**Calculated outward shift of the neighbours and defect formation energy of point defects in crystals that contain zirconium**

Calculated outward shift of the neighbours and defect formation energy are tabulated for 12 point defects in crystals that contain zirconium. Calculations were done with PBE in the unnamed plane-wave code.

```
crystal     crystal structure                                                                                defect  mean outward shift of neighbours (Å)  defect formation energy (eV)
ZrHf3C4                  Pmmm                                                   Hf-on-Zr antisite, cell of 32 atoms                                −0.011                          −0.1
ZrSnTe4                     –                           Te vacancy (next to 1 Sn and 2 Zr), sheet, cell of 35 atoms                                 0.620                           0.4
ZrNiRuSi2               I-4m2                                                          Ru vacancy, cell of 24 atoms                                −0.214                           1.3
Zr2As3P                    Pm                                            As vacancy (site 4 of 6), cell of 23 atoms                                 0.006                           2.4
ZrHfTiN3                 Imm2                                                          Hf vacancy, cell of 29 atoms                                 0.090                           2.4
ZrHfBe10               P6/mmm                                            Be vacancy (site 3 of 3), cell of 35 atoms                                 0.015                           2.5
Zr2Hf4C3N3                 Cm                                             N vacancy (site 3 of 3), cell of 23 atoms                                 0.039                           2.9
ZrCoBi           half-Heusler                                                   Bi-on-Zr antisite, cell of 48 atoms                                 0.040                           3.0
Zr3TiN4                P4/mmm  Zr vacancy (site 2 of 2), +0.75% biaxial strain in the (001) plane, cell of 31 atoms                                 0.050                           3.2
ZrSi2N4                    Pm                                             N vacancy (site 8 of 8), cell of 27 atoms                                −0.022                           3.2
ZrGeTe4                Cmc2_1                                                          Zr vacancy, cell of 35 atoms                                −0.014                           4.6
ZrHfCN                 Pmn2_1                                                          Zr vacancy, cell of 31 atoms                                 0.105                           5.9
```

No consistent trend links the defect formation energy to the outward shift of the neighbours across these crystals. Of all entries, the Zr vacancy in ZrHfCN has the highest defect formation energy (5.9 eV) and the Hf-on-Zr antisite in ZrHf3C4 the lowest (−0.1 eV). A mean defect formation energy of 3.5 eV is found for the 5 crystals that contain nitrogen, against 2.0 eV for the rest. All defects are taken as neutral, with energies referred to exchange of atoms with the pure elements.